I calculated the maximum gap near the Fermi level and distance to the site's neighbours of 9 point defects in crystals that contain sulfur with PBE, using VASP, and collect the results in the table below.

| crystal | crystal structure | defect | max. gap near the Fermi level (eV) | mean distance to neighbours (Å) |
|---|---|---|---|---|
| TlBiS2 | R-3m | 25% P, +1.5% biaxial strain in the (0001) plane | 0.3 | 2.922 |
| Pb3TeSeS | P3m1 | P-doped, cell of 24 atoms | 0.5 | 3.011 |
| CuSbS2 | Pnma | Sn-doped, cell of 32 atoms | 0.6 | 2.674 |
| SnPS3 | – | Ga-doped, sheet, cell of 30 atoms | 0.7 | 2.723 |
| Sb2S3 | – | 25% Cd, sheet | 0.7 | 2.678 |
| Zn2SeS | P-4m2 | 25% Al, +0.5% biaxial strain in the (001) plane | 1.4 | 2.391 |
| SiS2 | I-42d | 6.25% As | 1.8 | 2.377 |
| BeS | zinc blende | 3.7% As | 2.4 | 2.217 |
| ZnBeS2 | P3m1 | As-doped, −3% biaxial strain in the (0001) plane, cell of 36 atoms | 2.7 | 2.256 |

Of the crystals in the table, P-doped Pb3TeSeS has the largest distance to the site's neighbours, 3.011 Å, and BeS with 3.7% As has the smallest, 2.217 Å. I observe a general tendency for the maximum gap near the Fermi level to be smaller in crystals whose distance to the site's neighbours is larger, with some exceptions. An exception is Ga-doped SnPS3: its distance to the site's neighbours of 2.723 Å is larger than that of Sn-doped CuSbS2 (2.674 Å), but its maximum gap near the Fermi level is larger, 0.7 eV compared with 0.6 eV.